**Calculated volume per atom, density and formation energy of crystals that contain magnesium**

Calculated values of volume per atom, density and formation energy are reported here for 13 crystals that contain magnesium. All calculations used PBE as implemented in VASP 6.6.1.

| crystal | volume per atom (Å³) | density (g/cm³) | formation energy (eV/atom) |
|---|---|---|---|
| MgZn2Hg3S6 (P3m1) | 23.95 | 5.5 | -0.533 |
| LiMgVO4 (Cmcm) | 11.05 | 3.1 | -2.551 |
| Mg3P2O8 (P2_1/c) | 12.62 | 2.7 | -2.659 |
| Mg3Al2S6 (Pnnm) | 20.76 | 2.3 | -1.258 |
| MgSO (R3) | 13.77 | 2.9 | -1.419 |
| MgCd4O5 (R3m) | 16.09 | 5.7 | -1.298 |
| Mg2Zn3CdO6 (Pm) | 10.60 | 5.9 | -1.689 |
| MgZn3O4 (Pmm2) | 12.33 | 4.8 | -1.738 |
| MgZn4SnO6 (Cm) | 13.27 | 5.2 | -1.516 |
| Mg5ZnSe5S (Pm) | 25.66 | 3.3 | -1.167 |
| Mg2Ni2Sn (P4/mbm) | 16.94 | 5.6 | -0.198 |
| Mg3Cu3P4 (P-43m) | 18.14 | 3.5 | -0.207 |
| Mg4CdSe5 (I-4m2) | 27.46 | 3.7 | -1.126 |

Of all entries, Mg4CdSe5 shows the largest volume per atom (27.46 Å³) and Mg2Zn3CdO6 the smallest (10.60 Å³). The data show a tendency for formation energy to increase with volume per atom: entries with a larger volume per atom mostly have a higher formation energy. Compared with Mg2Ni2Sn, Mg5ZnSe5S has a larger volume per atom (25.66 Å³ against 16.94 Å³) but a lower formation energy (-1.167 eV/atom against -0.198 eV/atom), contrary to the tendency. Averaged over the 7 entries that contain oxygen, the volume per atom is 12.82 Å³, compared with 22.15 Å³ for the rest.